Calculated values of maximum atomic spin moment, volume per atom and formation energy across crystals of space group Cmc2_1 that contain arsenic

For 11 crystals of space group Cmc2_1 that contain arsenic, we report the maximum atomic spin moment, volume per atom and formation energy as obtained from calculations with PBE, run in VASP 6.6.1. Unlike the other columns, the mean atomic mass is not calculated in these runs. It is derived from the formula alone.

```
crystal     max. spin moment of an atom (μB)  volume per atom (Å³)  mean atomic mass (u)  formation energy (eV/atom)
Mn5FeAs4                                3.12                  14.4                    63                       -0.14
VMn5As4                                 3.12                  14.6                    63                       -0.18
Mn6As3P                                 2.97                  13.8                    59                       -0.22
Cr6As3P                                 2.45                  14.1                    57                       -0.12
Mn5CoSiAs3                              2.38                  13.4                    59                       -0.16
Fe7AsP6                                 0.79                  11.8                    47                       -0.51
Co6As3P                                 0.60                  12.3                    61                       -0.24
Co7As2P5                                0.00                  12.5                    51                       -0.45
Co2NiAs2P                               0.00                  13.3                    60                       -0.40
CoNi2As3                                0.00                  14.2                    67                       -0.29
V6As3P                                  0.00                  14.4                    56                       -0.50
```

Looking at the formation energy and the maximum atomic spin moment side by side, the two tend to increase together: a higher formation energy mostly comes with a larger maximum atomic spin moment. An example that runs the other way is CoNi2As3, whose formation energy of -0.29 eV/atom is higher than the -0.51 eV/atom of Fe7AsP6, while its maximum atomic spin moment, 0.00 μB, is smaller than the 0.79 μB found for Fe7AsP6. The formation energy is highest for Cr6As3P, with -0.12 eV/atom, and lowest for Fe7AsP6, with -0.51 eV/atom. Averaged over the 4 crystals that contain manganese, the formation energy is -0.17 eV/atom. For the remaining crystals the mean is -0.36 eV/atom.